# Crystals with the spinel structure and their elastic constant C12, Poisson's ratio and Debye temperature

The table lists 14 crystals with the spinel structure together with their elastic constant C12, Poisson's ratio and Debye temperature, as calculated with MACE-MPA-0 in MACE 0.3.16.

```
crystal   C12 (GPa)  Poisson's ratio  elastic Debye temperature (K)
CuRh2Te4       63.0            0.373                          196.6
CaLu2S4        55.4            0.387                          200.0
PdRh2O4       160.9            0.459                          204.6
Ni2CuTe4       53.3            0.349                          204.9
Lu2CdS4        54.9            0.350                          225.3
V2ZnSe4        55.8            0.359                          237.8
ZnFe2Se4       43.8            0.282                          276.0
In2CdO4       107.0            0.344                          351.3
Ga2CuO4       124.5            0.346                          441.0
Sc2CdO4       112.9            0.331                          459.1
Mg2ZrO4       105.3            0.322                          527.3
Mg2SnO4       119.6            0.301                          556.3
Hf2SiN4       168.1            0.258                          594.1
Zr2SiN4       157.4            0.283                          682.6
```

Where the Poisson's ratio is higher, the Debye temperature is usually lower. Compare Sc2CdO4 with ZnFe2Se4. The Poisson's ratio is higher for Sc2CdO4 (0.331 against 0.282), but the Debye temperature of Sc2CdO4 is higher (459.1 K against 276.0 K). The Debye temperature ranges from 196.6 K for CuRh2Te4 up to 682.6 K for Zr2SiN4.